For 10 crystals of two elements, the net spin moment per atom, degree of spin polarisation near the Fermi level and formation energy were calculated with PBEsol, using VASP 6.6.1, and the results are collected in the table.

```json
[
  {"crystal": "MnFe2 (Cmme)", "net moment per atom (μB)": 1.7, "degree of spin polarisation (%)": 47.3, "formation energy (eV/atom)": 0.04},
  {"crystal": "Co5Pd (R32)", "net moment per atom (μB)": 1.4, "degree of spin polarisation (%)": 67.2, "formation energy (eV/atom)": 0.06},
  {"crystal": "Co7Ir (Fmmm)", "net moment per atom (μB)": 1.4, "degree of spin polarisation (%)": 38.5, "formation energy (eV/atom)": 0.04},
  {"crystal": "CrFe3 (R-3m)", "net moment per atom (μB)": 1.4, "degree of spin polarisation (%)": 22.0, "formation energy (eV/atom)": 0.06},
  {"crystal": "Co6Ru (C2/m)", "net moment per atom (μB)": 1.1, "degree of spin polarisation (%)": 26.4, "formation energy (eV/atom)": 0.10},
  {"crystal": "FeNi3 (P2/m)", "net moment per atom (μB)": 1.1, "degree of spin polarisation (%)": 69.5, "formation energy (eV/atom)": -0.03},
  {"crystal": "HfCr (WC type)", "net moment per atom (μB)": 1.0, "degree of spin polarisation (%)": 21.7, "formation energy (eV/atom)": 0.53},
  {"crystal": "FeAg3 (Pmm2)", "net moment per atom (μB)": 0.7, "degree of spin polarisation (%)": 66.1, "formation energy (eV/atom)": 0.30},
  {"crystal": "Co3Cu4 (R-3m)", "net moment per atom (μB)": 0.7, "degree of spin polarisation (%)": 63.0, "formation energy (eV/atom)": 0.13},
  {"crystal": "CoMo3 (P4/mmm)", "net moment per atom (μB)": 0.4, "degree of spin polarisation (%)": 15.4, "formation energy (eV/atom)": 0.17}
]
```

As a rule, where the formation energy is higher, the net spin moment per atom is smaller. Compare Co5Pd with FeNi3: although Co5Pd has the higher formation energy, 0.06 eV/atom as opposed to -0.03 eV/atom, its net spin moment per atom (1.4 μB) is larger than that of FeNi3 (1.1 μB).

A further exception is HfCr: its formation energy of 0.53 eV/atom is higher than that of CoMo3 (0.17 eV/atom), yet its net spin moment per atom of 1.0 μB is larger than that of CoMo3, which is 0.4 μB. The highest formation energy in this set belongs to HfCr (0.53 eV/atom) and the lowest to FeNi3 (-0.03 eV/atom).